For this report, the Fermi velocity and density of states near the Fermi level of 19 crystals that contain nickel were calculated with PBE using SIESTA 5.4.2, and the results are collected in the following table. These calculations start from crystal structures which had been relaxed with PBEsol beforehand. While the other values come from the calculations, the mean atomic mass is fixed by the formula of each crystal.

| crystal | mean Fermi velocity (×10⁵ m/s) | mean atomic mass (u) | DOS within 0.2 eV of the Fermi level (states/eV per atom) |
|---|---|---|---|
| AlNi3 (Cu3Au type) | 2.463 | 50.8 | 0.84 |
| Al2CoNi (P2/m) | 3.391 | 42.9 | 0.70 |
| NiCuTeSe (R3m) | 5.329 | 82.2 | 0.59 |
| MnNi2Sn (Heusler) | 4.588 | 72.8 | 0.61 |
| NiTe (NiAs type) | 4.830 | 93.1 | 0.61 |
| Fe2Ni (I4/mmm) | 3.795 | 56.8 | 0.75 |
| Fe2Ni (CdI2 type) | 2.745 | 56.8 | 1.14 |
| NiRu (R-3m) | 3.683 | 79.9 | 1.33 |
| MnNi2Pt (R-3m) | 2.612 | 91.9 | 1.28 |
| Fe3Ni (Cu3Au type) | 2.767 | 56.6 | 1.30 |
| CoNiSiGe (Pmmm) | 4.588 | 54.6 | 0.59 |
| FeCoNiPd (Pmmm) | 3.551 | 70.0 | 0.73 |
| NiCuPt (half-Heusler) | 1.745 | 105.8 | 1.43 |
| Ni2Pt (I4/mmm) | 2.880 | 104.2 | 1.56 |
| ZnNiSb (half-Heusler) | 8.421 | 81.9 | 0.38 |
| CoNi2Pd (P3m1) | 2.450 | 70.7 | 1.37 |
| Co2NiGe (Heusler) | 2.394 | 62.3 | 1.20 |
| NiO (rock salt) | 3.480 | 37.3 | 0.64 |
| TiAlCoNi (P4mm) | 2.699 | 48.1 | 0.91 |

- The density of states near the Fermi level ranges from 0.38 states/eV per atom for ZnNiSb, which has the lowest density of states near the Fermi level, up to 1.56 states/eV per atom for Ni2Pt, which has the highest density of states near the Fermi level.
- Crystals with a higher density of states near the Fermi level tend to have a lower Fermi velocity, although this is a general tendency and not a strict rule.
- One exception can be seen when comparing NiRu with AlNi3. Although NiRu has the higher density of states near the Fermi level (1.33 states/eV per atom against 0.84 states/eV per atom), its Fermi velocity of 3.683 ×10⁵ m/s is higher than that of AlNi3, which is 2.463 ×10⁵ m/s.

It should be kept in mind that calculations of this kind do not show whether all of these crystals can actually be made, and some of them exist only on paper.